For 7 crystals of three elements, the minimum direct gaps were calculated with optB88-vdW, using VASP 6.6.1. The results are given in the following table. The atomic positions and cell shapes were taken from an earlier relaxation with LDA. Values of the mean atomic mass were taken from the chemical formula and did not come from the calculations.

<table>
<tr><th>crystal</th><th>minimum direct gap (eV)</th><th>mean atomic mass (u)</th></tr>
<tr><td>Sc2InN3 (P3m1)</td><td>1.9</td><td>41.13</td></tr>
<tr><td>ScGa2N3 (P3m1)</td><td>2.4</td><td>37.74</td></tr>
<tr><td>NaBrF (I4/mmm)</td><td>1.1</td><td>40.63</td></tr>
<tr><td>AlGa2N3 (P3m1)</td><td>2.6</td><td>34.74</td></tr>
<tr><td>Mg5CdTe6 (C2)</td><td>1.2</td><td>83.29</td></tr>
<tr><td>CsBrF (I4/mmm)</td><td>2.7</td><td>77.27</td></tr>
<tr><td>LiBrF (I4/mmm)</td><td>0.6</td><td>35.28</td></tr>
</table>

Of the crystals in the table, CsBrF had the largest minimum direct gap, at 2.7 eV, and LiBrF the smallest, at 0.6 eV. Within this set of crystals, the minimum direct gap and the mean atomic mass showed no clear connection. For the rest of the table the mean minimum direct gap was 1.4 eV, whereas for the 3 crystals that contain nitrogen it was 2.3 eV.